I calculated the lattice parameter a, density of states near the Fermi level and density of 11 crystals of space group P4/mmm that contain carbon with PBEsol, using SIESTA 5.4.2, and put the results in the table below.

| crystal | a (Å) | DOS within 0.2 eV of the Fermi level (states/eV per atom) | density (g/cm³) |
|---|---|---|---|
| YMg2SbC | 4.4429 | 0.122 | 4.652 |
| ZrHfC2 | 3.2846 | 0.144 | 9.735 |
| Hf2CN | 3.2246 | 0.213 | 13.422 |
| Ti2CN | 3.0098 | 0.303 | 5.242 |
| ZrNbC2 | 3.2294 | 0.310 | 7.296 |
| TaNbC2 | 3.1478 | 0.333 | 11.227 |
| TiTa2VC4 | 4.3544 | 0.394 | 10.256 |
| Ta2NbVC4 | 4.3922 | 0.440 | 10.846 |
| ZnCo6GeC2 | 3.6883 | 0.629 | 8.519 |
| Mn6ZnGeC2 | 3.7600 | 0.761 | 7.600 |
| ZnCr6GeC2 | 3.8086 | 1.012 | 7.120 |

I can't see any clear relation between the density of states near the Fermi level and the lattice parameter a in this table. Of all the entries, YMg2SbC comes out with the largest lattice parameter a (4.4429 Å), while the smallest lattice parameter a belongs to Ti2CN (3.0098 Å).